Using HSE06 in VASP 6.6.1, we obtain the minimum direct gaps of 10 crystals of space group P-3m1. The table below lists the results. Before these calculations, the crystal structures are relaxed with PBEsol. The column for mean atomic mass comes from the formula alone and not from the calculations.

```
crystal      mean atomic mass (u)  minimum direct gap (eV)
SnPb2Te2Se                  144.5                     0.61
Ge2SnTe3                    107.8                     0.33
SrCd2As2                     92.5                     1.01
Rb4ZrPtBr12                  88.2                     2.52
Cs2ScCuCl6                   58.7                     3.59
LaLuAl2O6                    46.4                     5.42
Y2AlN3                       41.1                     2.53
BaSr2Ti3O9                   40.0                     3.48
LaYAl2O6                     37.8                     5.43
NaLi2H3                       6.6                     4.88
```

The minimum direct gap ranges from 0.33 eV for Ge2SnTe3 to 5.43 eV for LaYAl2O6. The mean atomic mass and the minimum direct gap largely run against each other: a higher mean atomic mass usually comes with a smaller minimum direct gap. The tendency does not hold for Cs2ScCuCl6 and Y2AlN3. With 58.7 u against 41.1 u, Cs2ScCuCl6 has the higher mean atomic mass, yet its minimum direct gap is larger: 3.59 eV against 2.53 eV. Splitting the table, we find a mean minimum direct gap of 4.78 eV for the 3 crystals that contain oxygen and of 2.21 eV for the rest.